Maximum gap near the Fermi level and maximum atomic spin moment of point defects in crystals that contain sulfur

The table lists the maximum gap near the Fermi level and maximum atomic spin moment of 8 point defects in crystals that contain sulfur. The values were calculated with LDA in VASP 6.6.1.

```
crystal,crystal structure,defect,max. gap near the Fermi level (eV),max. spin moment of an atom (μB)
ZrS2,–,"S vacancy, sheet, cell of 35 atoms",1.149,0.0
ZnS,zinc blende,"H interstitial, cell of 33 atoms",1.752,0.2
S,P3_121,"As-doped, +1.5% biaxial strain in the (0001) plane, cell of 24 atoms",0.996,0.3
NaLi3S2,Fd-3m,"O interstitial, cell of 25 atoms",2.857,0.3
WS2,–,"W-on-S antisite, sheet, cell of 36 atoms",0.895,1.2
MoS2,–,"25% Fe, sheet",0.628,1.6
K2PtS2,Immm,"Fe-doped, cell of 35 atoms",0.381,1.8
CdS,wurtzite,12.5% Mn,0.533,4.1
```

Among these crystals, the maximum gap near the Fermi level is largest for the O interstitial in NaLi3S2 and smallest for Fe-doped K2PtS2. The values are 2.857 eV and 0.381 eV. The table shows a tendency. The larger the maximum atomic spin moment, the smaller the maximum gap near the Fermi level, in most cases. The O interstitial in NaLi3S2 goes against this tendency when set beside the S vacancy in ZrS2. Its maximum atomic spin moment is larger (0.3 μB against 0.0 μB). Its maximum gap near the Fermi level is larger (2.857 eV against 1.149 eV).